**A table of mean nearest-neighbour distance and density for crystals of three elements**

The following table gives 16 crystals of three elements together with their mean nearest-neighbour distance and density, as obtained from PET-OMat-S calculations run in UPET. Unlike the other columns, the mean atomic mass needs no calculation of this kind, since it is fixed by the formula.

\begin{tabular}{lrrrr}
\hline
crystal & structure & mean nearest-neighbour distance (Å) & mean atomic mass (u) & density (g/cm³) \\
\hline
Sc2Pd2Pb & P4/mbm & 2.84 & 102 & 8.49 \\
FePdPt2 & I4/mmm & 2.75 & 138 & 15.52 \\
ZnPb2S3 & Immm & 2.70 & 96 & 6.77 \\
MgPbS2 & P3m1 & 2.57 & 74 & 4.25 \\
Al4CuPt & Cmmm & 2.54 & 61 & 5.95 \\
CrCo2Ge & Heusler & 2.49 & 61 & 8.49 \\
KCrS2 & C2/c & 2.48 & 39 & 2.55 \\
CaNi4S8 & R-3m & 2.32 & 41 & 3.40 \\
CoNiSi & P6\_3/mmc & 2.32 & 49 & 7.47 \\
Si2Ge5C & P3m1 & 2.25 & 54 & 4.50 \\
Ga5P4N & Imm2 & 2.23 & 49 & 4.30 \\
Ni8PI & P-4 & 2.21 & 63 & 8.31 \\
Sc5FeN6 & P-3m1 & 2.20 & 30 & 4.68 \\
HfMoN & Pm & 2.13 & 96 & 11.70 \\
CoAgO2 & R-3m & 2.10 & 50 & 7.75 \\
Si8SnC3 & Cm & 2.05 & 32 & 3.01 \\
\hline
\end{tabular}

- FePdPt2 stands out with the highest density in the table (15.52 g/cm³), while the lowest density belongs to KCrS2 (2.55 g/cm³).
- A higher density and a higher mean atomic mass tend to go together in these crystals, even if not every crystal fits the pattern.
- CoNiSi and MgPbS2 are an example that does not fit. Although the density of CoNiSi is higher (7.47 g/cm³, versus 4.25 g/cm³ for MgPbS2), its mean atomic mass is lower (49 u, versus 74 u).
- Although the atoms of MgPbS2 are heavier than those of CoNiSi, MgPbS2 is the less dense crystal. This is because each atom occupies more space, 28.9 Å³ compared with 10.8 Å³. Density depends only on mass and volume per atom, so the larger volume more than makes up for the heavier atoms.
- The mean density is 4.24 g/cm³ for the 4 crystals that contain sulfur and 7.51 g/cm³ for all other crystals in the table.